# Table of crystals that contain aluminium: minimum direct gap and mean nearest-neighbour distance

Below, the minimum direct gap and mean nearest-neighbour distance of 9 crystals that contain aluminium are shown. These values were obtained from PBE calculations in CP2K 2026.2.

```
crystal            minimum direct gap (eV)  mean nearest-neighbour distance (Å)
Al3GaS6 (R3)                         2.001                               2.3936
Sc3AlN4 (P-6m2)                      1.710                               2.1061
Al3GaIn2N6 (Cm)                      1.590                               1.9615
ScAlAsP (Pmm2)                       1.311                               2.4767
AlIn2P3 (Imm2)                       1.133                               2.4507
GaAlAs2 (Pmc2_1)                     0.783                               2.4859
GaAlAs2 (R3m)                        0.633                               2.4898
Al2Ga3Sb4P (Imm2)                    0.180                               2.6195
TaMnAlCo (F-43m)                     0.179                               2.5709
```

The mean nearest-neighbour distance and the minimum direct gap tend to move in opposite directions. A larger mean nearest-neighbour distance is mostly found with a smaller minimum direct gap. Against this tendency, the minimum direct gap of Al3GaS6 (2.001 eV) is larger than that of Al3GaIn2N6 (1.590 eV), although Al3GaS6 has a larger mean nearest-neighbour distance (2.3936 Å against 1.9615 Å). Of all entries, the mean nearest-neighbour distance of Al2Ga3Sb4P is largest (2.6195 Å). That of Al3GaIn2N6 is smallest (1.9615 Å).